### Density, volume per atom and formation energy of crystals of four elements

For 12 crystals of four elements, the density, volume per atom and formation energy were calculated with r2SCAN using the unnamed code. The results are given in the table. The mean atomic mass in the table is determined by the composition alone and is not an output of the calculations.

| crystal | structure | density (g/cm³) | volume per atom (Å³) | mean atomic mass (u) | formation energy (eV/atom) |
|---|---|---|---|---|---|
| GaIn2Sb2As | P3m1 | 5.5 | 30.883 | 103 | -0.26 |
| GaIn5AsP5 | Pmm2 | 4.8 | 25.216 | 73 | -0.38 |
| Ta2NbVN4 | Pmm2 | 11.3 | 10.290 | 70 | -1.30 |
| Cu4BiSb3S8 | Pm | 5.3 | 21.200 | 68 | -0.35 |
| Ga3CuP2Se2 | P-4m2 | 4.9 | 21.006 | 62 | -0.54 |
| AlGaSbN | Pmm2 | 5.2 | 18.515 | 58 | -0.19 |
| AlIn3P2N2 | Ima2 | 5.1 | 18.933 | 58 | -0.27 |
| ZrHfAlN3 | I4mm | 8.6 | 10.885 | 56 | -1.59 |
| BaSrZr2O6 | Cmmm | 5.8 | 14.472 | 50 | -3.58 |
| Ca2ZrSnO6 | Fm-3m | 4.8 | 13.409 | 39 | -2.89 |
| Zr2NbAl3N6 | P3m1 | 6.1 | 10.054 | 37 | -1.40 |
| KScTi2O6 | Fm-3m | 4.0 | 11.336 | 28 | -2.94 |

For most pairs of crystals in the table, the one with the higher formation energy also has the higher mean atomic mass. An exception is AlGaSbN: its formation energy is higher than that of GaIn5AsP5 (-0.19 eV/atom against -0.38 eV/atom), yet its mean atomic mass is lower (58 u against 73 u). Averaged over the 3 crystals that contain oxygen, the formation energy is -3.14 eV/atom, while the other crystals give a mean of -0.70 eV/atom. With -0.19 eV/atom, the formation energy of AlGaSbN is the highest in the set. With -3.58 eV/atom, that of BaSrZr2O6 is the lowest.